For 12 crystals that contain oxygen, we calculated the effective hole mass, effective electron mass and band gap with PBEsol, using SIESTA. The results are collected in the table that follows. Before these calculations, each structure was relaxed with another method, r2SCAN. Unlike the other columns, the mean atomic mass requires no calculation of the crystal. The formula alone fixes it.

```json
[
  {"crystal": "B3AsO6", "structure": "C2", "hole mass (mₑ)": 3.17, "electron mass (mₑ)": 1.36, "band gap (eV)": 4.484, "mean atomic mass (u)": 20.3},
  {"crystal": "ScTa3O9", "structure": "Pnma", "hole mass (mₑ)": 1.62, "electron mass (mₑ)": 1.05, "band gap (eV)": 2.633, "mean atomic mass (u)": 56.3},
  {"crystal": "Y2ScAlO6", "structure": "P-6m2", "hole mass (mₑ)": 1.42, "electron mass (mₑ)": 0.89, "band gap (eV)": 3.058, "mean atomic mass (u)": 34.6},
  {"crystal": "Sr2Zr3SnO9", "structure": "P4/mmm", "hole mass (mₑ)": 1.62, "electron mass (mₑ)": 0.88, "band gap (eV)": 2.721, "mean atomic mass (u)": 47.4},
  {"crystal": "SrCO3", "structure": "R-3c", "hole mass (mₑ)": 2.47, "electron mass (mₑ)": 0.65, "band gap (eV)": 4.648, "mean atomic mass (u)": 29.5},
  {"crystal": "BaZrAl2O6", "structure": "P4/mmm", "hole mass (mₑ)": 0.79, "electron mass (mₑ)": 0.58, "band gap (eV)": 1.646, "mean atomic mass (u)": 37.9},
  {"crystal": "TiO2", "structure": "I4_1/amd", "hole mass (mₑ)": 1.38, "electron mass (mₑ)": 0.55, "band gap (eV)": 2.049, "mean atomic mass (u)": 26.6},
  {"crystal": "Mg2VO3", "structure": "Immm", "hole mass (mₑ)": 2.28, "electron mass (mₑ)": 0.37, "band gap (eV)": 0.999, "mean atomic mass (u)": 24.6},
  {"crystal": "ZrHfPb2O6", "structure": "Imm2", "hole mass (mₑ)": 0.58, "electron mass (mₑ)": 0.33, "band gap (eV)": 2.582, "mean atomic mass (u)": 78.0},
  {"crystal": "ScBiO3", "structure": "R3m", "hole mass (mₑ)": 2.43, "electron mass (mₑ)": 0.31, "band gap (eV)": 0.996, "mean atomic mass (u)": 60.4},
  {"crystal": "ZrGeO4", "structure": "Pmmm", "hole mass (mₑ)": 2.01, "electron mass (mₑ)": 0.27, "band gap (eV)": 0.792, "mean atomic mass (u)": 38.0},
  {"crystal": "TaAlPb2O6", "structure": "Fm-3m", "hole mass (mₑ)": 0.43, "electron mass (mₑ)": 0.26, "band gap (eV)": 2.618, "mean atomic mass (u)": 71.8}
]
```

Crystals with a larger band gap tend to have a larger effective electron mass as well. One exception is TaAlPb2O6. Its band gap of 2.618 eV is larger than the 0.999 eV of Mg2VO3, but its effective electron mass, at 0.26 mₑ, is smaller than that of Mg2VO3, at 0.37 mₑ. The crystals ScTa3O9 and ZrHfPb2O6 have nearly the same band gap, 2.633 eV and 2.582 eV, yet their effective electron mass differs clearly: 1.05 mₑ against 0.33 mₑ. These results say nothing about whether each crystal can be made in practice, and some of the crystals exist only as calculated structures.